## How crystals that contain manganese compare: maximum atomic spin moment, formation energy and volume per atom

Here are 10 crystals that contain manganese with their maximum atomic spin moment, formation energy and volume per atom. None of these numbers were measured. They come from PBE+U calculations run in VASP 6.6.1.

| crystal | max. spin moment of an atom (μB) | formation energy (eV/atom) | volume per atom (Å³) |
|---|---|---|---|
| CsMnTlF6 (Imma) | 4.62 | −2.664 | 20.04 |
| Cs4Mn3ZnF12 (R-3m) | 4.67 | −2.941 | 17.85 |
| Rb4Mn3CuF12 (Amm2) | 4.67 | −2.856 | 15.55 |
| Rb2Mn3Ge5O14 (P1) | 4.60 | −2.111 | 15.05 |
| K2MnCoF8 (P2_1/c) | 3.79 | −2.771 | 14.63 |
| Na2MnF6 (P-3m1) | 2.98 | −2.806 | 13.73 |
| Mn4CdO8 (R-3m) | 4.50 | −1.795 | 13.26 |
| Mn2Ni3O7 (Cmc2_1) | 3.40 | −1.343 | 10.96 |
| Mn3Fe4AgO12 (C2/m) | 4.26 | −1.565 | 10.65 |
| Li4MnCrO6 (C2/c) | 3.10 | −2.221 | 8.67 |

Sort the crystals by volume per atom, and the maximum atomic spin moment mostly climbs along with it. Not every crystal fits. Na2MnF6 has a larger volume per atom than Mn3Fe4AgO12, 13.73 Å³ against 10.65 Å³. Yet its maximum atomic spin moment is smaller, 2.98 μB against 4.26 μB. Likewise, compare K2MnCoF8 with Mn4CdO8. The volume per atom is 14.63 Å³ for K2MnCoF8 and 13.26 Å³ for Mn4CdO8. The maximum atomic spin moment is 3.79 μB for K2MnCoF8 and 4.50 μB for Mn4CdO8. Here the crystal with the larger volume per atom has the maximum atomic spin moment that is smaller.